Computed volume per atom, transverse speed of sound and shear modulus of crystals that contain rhodium

Here we look at 19 crystals that contain rhodium. For each one the table gives volume per atom, transverse speed of sound and shear modulus, calculated with MACE-MPA-0 using MACE 0.3.16.

| crystal | structure | volume per atom (Å³) | transverse speed of sound (km/s) | shear modulus (GPa) |
|---|---|---|---|---|
| Ta3NbRh12 | Im-3m | 14.887 | 3.37 | 148 |
| Rh8Mo | I4/mmm | 14.365 | 3.50 | 144 |
| TaNb3Rh12 | Im-3m | 14.932 | 3.46 | 141 |
| Co2RhMo | P4/mmm | 12.703 | 3.60 | 134 |
| CoRh | Fd-3m | 13.008 | 3.40 | 120 |
| Co2PtRh | R-3m | 13.367 | 2.95 | 112 |
| Al3RhIr2 | P-3m1 | 13.608 | 3.05 | 107 |
| Al4Ni2RhIr | Pmm2 | 12.897 | 3.06 | 79 |
| RhIr3Sb4Se4 | R3 | 20.379 | 2.71 | 74 |
| RhIrO4 | Cmmm | 11.036 | 2.85 | 73 |
| Cu2PtRh | P3m1 | 13.721 | 2.24 | 65 |
| AlNiCuRh | Pmm2 | 12.666 | 2.66 | 59 |
| Eu2Rh4Si3As | Amm2 | 17.795 | 2.62 | 56 |
| Cu3AgRh2 | Pm | 13.848 | 2.34 | 55 |
| Co2RhRu | P2/m | 13.083 | 2.31 | 54 |
| AlAgRhRu | F-43m | 14.896 | 2.31 | 51 |
| SrCaRh3O8 | R3m | 13.701 | 2.51 | 33 |
| LaInRh2Sb | I4mm | 22.607 | 1.60 | 22 |
| Li4MgRh2Pb | R3m | 16.073 | 1.84 | 20 |

The highest transverse speed of sound in this set belongs to Co2RhMo, and the lowest transverse speed of sound belongs to LaInRh2Sb. Their values are 3.60 km/s and 1.60 km/s. Compare the columns for shear modulus and transverse speed of sound. Where the shear modulus is higher, the transverse speed of sound is mostly higher too. Cu2PtRh and SrCaRh3O8 go against this tendency. Cu2PtRh has the higher shear modulus of the two (65 GPa and 33 GPa), but its transverse speed of sound of 2.24 km/s is lower than that of SrCaRh3O8, which is 2.51 km/s. It is worth remembering that some of these crystals exist only on paper. Calculations of this kind cannot show whether all of them can be made.